### Single layers: calculated mean nearest-neighbour distance and band gap

For 9 single layers, the table reports mean nearest-neighbour distance and band gap as obtained from calculations with LDA. These calculations were carried out in CP2K.

```
crystal	mean nearest-neighbour distance (Å)	band gap (eV)
HgSiS3	2.4131	0.000
GaInSb2Te6	2.8519	0.000
Zn3GeSe4	2.4940	0.000
Zr2Ti2TeSe7	2.5674	0.000
Sn2Pb2SeS5	2.6088	0.000
SiSnSe4	2.5034	0.000
Zn3Si2GeS9	2.2855	0.000
GePb3Se4	2.7252	0.820
Ga6Te3Se2S	2.4590	1.097
```

GaInSb2Te6 shows the largest mean nearest-neighbour distance in the table, with 2.8519 Å. Zn3Si2GeS9 lies at the other end, with 2.2855 Å. Knowing the mean nearest-neighbour distance of a crystal in this table says little about its band gap.